## Distance to the site's neighbours, maximum gap near the Fermi level and change in volume per atom of point defects in crystals that contain sulfur

Values of distance to the site's neighbours, maximum gap near the Fermi level and change in volume per atom for 9 point defects in crystals that contain sulfur follow. They were calculated with r2SCAN+D3(BJ) in the unnamed code.

| crystal | crystal structure | defect | mean distance to neighbours (Å) | max. gap near the Fermi level (eV) | change in volume (%) |
|---|---|---|---|---|---|
| ZrTiSe2S2 | P3m1 | Br-doped, cell of 24 atoms | 2.709 | 0.30 | 1.6 |
| GaS | P6_3/mmc | Sn-doped, cell of 32 atoms | 2.530 | 1.52 | 1.1 |
| HfS3 | P2_1/m | Zr-doped, cell of 48 atoms | 2.635 | 1.44 | 0.2 |
| ZnS | P6_3mc | Ir-doped, cell of 48 atoms | 2.352 | 0.64 | 0.2 |
| As2S3 | C2/m | C-doped, cell of 30 atoms | 2.411 | 0.77 | -0.1 |
| Sb2AsS2 | C2/m | In-doped, cell of 30 atoms | 2.615 | 0.67 | -0.2 |
| SnS2 | CdI2 type | Y-doped, cell of 27 atoms | 2.713 | 1.53 | -0.7 |
| NbS3 | P-1 | Ti-doped, cell of 32 atoms | 2.539 | 0.31 | -0.9 |
| Ga3InTeS3 | P3m1 | Zn-doped, cell of 32 atoms | 2.394 | 1.16 | -1.4 |

The largest distance to the site's neighbours belongs to Y-doped SnS2, at 2.713 Å. The smallest distance to the site's neighbours belongs to Ir-doped ZnS, at 2.352 Å. These entries show no clear dependence of the change in volume per atom on the distance to the site's neighbours. For Br-doped ZrTiSe2S2 the distance to the site's neighbours is 2.709 Å and the change in volume per atom 1.6 %, for Y-doped SnS2 they are 2.713 Å and -0.7 %. Similar distance to the site's neighbours, clearly different change in volume per atom.